This table covers 7 antimony-doped crystals. The change in volume per atom, substitution energy and maximum gap near the Fermi level shown for each were computed with PBEsol, and the runs were done in the unnamed plane-wave code.

```
crystal   crystal structure                      defect  change in volume (%)  substitution energy (eV)  max. gap near the Fermi level (eV)
Si3Ge3N8                P-6  Sb-doped, cell of 28 atoms                 4.069                       6.3                               1.363
Mg2SiO4               P-3m1  Sb-doped, cell of 42 atoms                 2.992                       6.6                               2.277
MgCN2                  R-3m  Sb-doped, cell of 64 atoms                 2.982                       6.0                               2.437
InP                wurtzite  Sb-doped, cell of 36 atoms                 1.776                       0.6                               0.483
Cd5HgS6                P3m1  Sb-doped, cell of 36 atoms                 1.746                       2.6                               0.260
OsAs2                  Pnnm  Sb-doped, cell of 24 atoms                 1.623                       0.6                               0.590
Si5Ge7                   C2  Sb-doped, cell of 36 atoms                 1.279                       0.9                               0.440
```

- There is a tendency for the change in volume per atom and the substitution energy to rise together, so a larger change in volume per atom usually comes with a higher substitution energy.
- One exception is Sb-doped InP, with a change in volume per atom of 1.776 % and a substitution energy of 0.6 eV, compared with Sb-doped Si5Ge7, with a change in volume per atom of 1.279 % and a substitution energy of 0.9 eV. Its change in volume per atom is larger, but its substitution energy is lower.
- In this table, Sb-doped Si3Ge3N8 has the largest change in volume per atom, at 4.069 %, and Sb-doped Si5Ge7 the smallest, at 1.279 %.

These are neutral defects, and the energies assume that atoms are exchanged with the pure elements.